### Calculated values of mean nearest-neighbour distance and density for crystals that contain tantalum

Using SevenNet, SevenNet-0 calculations were carried out for 11 crystals that contain tantalum. The table holds their calculated mean nearest-neighbour distance and density.

| crystal | mean nearest-neighbour distance (Å) | density (g/cm³) |
|---|---|---|
| YTaPb2O6 (P4/mmm) | 2.208 | 8.6 |
| TiTaNbCo9 (P4mm) | 2.546 | 9.9 |
| BaSrDyTaO6 (F-43m) | 2.227 | 7.2 |
| TaNbN (P4/nmm) | 2.264 | 11.9 |
| TaPtIrW (Pmm2) | 2.780 | 19.7 |
| Ta2SO4 (C2/m) | 1.983 | 5.1 |
| ZrHf2Ta3Sb2 (Pm) | 2.767 | 12.8 |
| TiTaO4 (P2_1/c) | 2.009 | 7.0 |
| TaP2 (C2/m) | 2.477 | 8.3 |
| Ti2Ta3C5 (C2/m) | 2.194 | 10.7 |
| TaAlSn2O6 (Fm-3m) | 2.108 | 7.4 |

Where the density was higher, the mean nearest-neighbour distance was usually larger too. Ti2Ta3C5 and TaP2 went against this tendency. Ti2Ta3C5 had the higher density (10.7 g/cm³ against 8.3 g/cm³), yet its mean nearest-neighbour distance (2.194 Å) was smaller than that of TaP2 (2.477 Å). Averaged over the 5 crystals that contain oxygen, the density was 7.1 g/cm³, against 12.2 g/cm³ for the rest.